Results for films with (10-10) faces: calculated work function and maximum atomic spin moment

For each of 7 films with (10-10) faces, the work function and maximum atomic spin moment given in the table were obtained from r2SCAN calculations carried out with the unnamed code. The crystal structures used in these calculations had previously been relaxed with PBE.

| crystal | crystal structure | film | work function (eV) | max. spin moment of an atom (μB) |
|---|---|---|---|---|
| Mn3CdTe4(10-10) | P-3m1 | 11.0 Å | 4.9 | 4.41 |
| Mn3Ga2InNi6(10-10) | P-3m1 | 10.8 Å | 4.3 | 3.98 |
| CrSb(10-10) | NiAs type | 7.0 Å | 5.1 | 3.30 |
| CoRh(10-10) | R-3m | 5.3 Å | 4.6 | 2.25 |
| NiPd5(10-10) | P-3m1 | 9.6 Å | 4.8 | 1.24 |
| Sc4V3In2N9(10-10) | – | 8 Å, In at the surface | 4.8 | 1.12 |
| Ni(10-10) | hcp | 12.9 Å | 4.7 | 0.93 |

For the crystals listed, work function and maximum atomic spin moment appear to be unrelated, at least in any clear way. Among the crystals in the table, Mn3CdTe4(10-10) has the largest maximum atomic spin moment, at 4.41 μB, and Ni(10-10) has the smallest maximum atomic spin moment, at 0.93 μB.